**Calculated volume per atom and density of states near the Fermi level of crystals that contain tantalum**

The table below lists the volume per atom and density of states near the Fermi level of 10 crystals that contain tantalum, calculated with WC in SIESTA.

| crystal | structure | volume per atom (Å³) | DOS within 0.2 eV of the Fermi level (states/eV per atom) |
|---|---|---|---|
| Ta2NbMoP4 | P3m1 | 15.279 | 0.32 |
| TiTa3C4 | Pmmm | 10.786 | 0.33 |
| ZrHf2TaN4 | I-4m2 | 11.310 | 0.35 |
| TiTaCN | P4/mmm | 10.303 | 0.36 |
| Ta2InC | P6_3/mmc | 15.415 | 0.40 |
| TaFe3 | Fm-3m | 12.472 | 0.51 |
| TaNbV2Si4 | Pmmm | 14.224 | 0.59 |
| Ta2NbGe3 | P-3m1 | 17.833 | 0.66 |
| Hf2TaC | Imm2 | 16.221 | 0.74 |
| Ta5Ag3 | C2/m | 17.444 | 0.84 |

A tendency can be observed for the density of states near the Fermi level to be higher in crystals whose volume per atom is larger, though not without exceptions. Compared with TiTaCN, Ta2NbMoP4 has the larger volume per atom (15.279 Å³ against 10.303 Å³) and nevertheless the lower density of states near the Fermi level (0.32 states/eV per atom against 0.36 states/eV per atom), contrary to the tendency. The 3 crystals that contain niobium have a mean volume per atom of 15.779 Å³, against 13.422 Å³ for the remaining crystals.